This exercise uses 8 crystals of three elements. Their mean nearest-neighbour distance and density come from calculations with r2SCAN+rVV10 in the unnamed code. The mean atomic mass does not come from the calculations. It is found from the formula alone.

```
crystal            mean nearest-neighbour distance (Å)  mean atomic mass (u)  density (g/cm³)
In4SeS (P-3m1)                                    2.84                    95             6.18
ZnCd5O6 (P31m)                                    2.09                    60             6.57
ZrNi2Si2 (I4/mmm)                                 2.38                    53             6.53
Pb2SeS (P4/mmm)                                   3.02                   131             7.90
ZnCd2O3 (Cmc2_1)                                  2.03                    56             6.50
CdSiAs2 (I-42d)                                   2.43                    73             5.09
SnPbTe2 (P4/mmm)                                  3.21                   145             7.32
ZrSi3S8 (P-3m1)                                   2.36                    36             3.06
```

Of all the crystals, SnPbTe2 has the largest mean nearest-neighbour distance. It is 3.21 Å. At the other end stands ZnCd2O3, with 2.03 Å. Crystals with a higher mean atomic mass mostly have a larger mean nearest-neighbour distance as well. ZnCd5O6 has a higher mean atomic mass than ZrNi2Si2 (60 u against 53 u). Yet its mean nearest-neighbour distance is smaller: 2.09 Å against 2.38 Å.